Crystals that contain nitrogen, calculated minimum direct gaps

This table covers 14 crystals that contain nitrogen. Listed are minimum direct gaps, calculated at the rVV10 level with Quantum ESPRESSO. Geometries come from an earlier relaxation with PBEsol. The mean atomic mass column is derived from the formula and was not calculated.

| crystal | minimum direct gap (eV) | mean atomic mass (u) |
|---|---|---|
| B2PN (R3m) | 1.482 | 17 |
| Si3N4 (P6_3/m) | 4.599 | 20 |
| AlN (wurtzite) | 4.215 | 20 |
| ScAl2GaN4 (P-42m) | 3.367 | 28 |
| SiGeN2O (Cc) | 3.715 | 29 |
| ScAl4InN6 (P3m1) | 1.608 | 29 |
| YScAl2N4 (P-42m) | 1.805 | 30 |
| Ca2NCl (R-3m) | 2.230 | 32 |
| Sc6AlInN8 (P-42m) | 2.164 | 33 |
| YGaN2 (Pmc2_1) | 1.276 | 47 |
| Y2ScInN4 (R3m) | 1.495 | 49 |
| Y2GaInN4 (R3m) | 1.232 | 52 |
| GaInN2 (Pmc2_1) | 0.473 | 53 |
| TaInN2O (C2/m) | 0.787 | 68 |

Minimum direct gap and mean atomic mass tend to move in opposite directions: where minimum direct gap is larger, mean atomic mass is usually lower. The tendency does not hold for Ca2NCl and B2PN. With minimum direct gap values of 2.230 eV and 1.482 eV, the mean atomic mass of Ca2NCl is higher: 32 u against 17 u.

Mean minimum direct gap is 1.293 eV for the 6 crystals that contain indium and 2.836 eV for the rest. Si3N4 has the largest minimum direct gap, 4.599 eV, and GaInN2 the smallest, 0.473 eV. A similar minimum direct gap does not mean a similar mean atomic mass: B2PN and Y2ScInN4 have 1.482 eV and 1.495 eV, but 17 u and 49 u.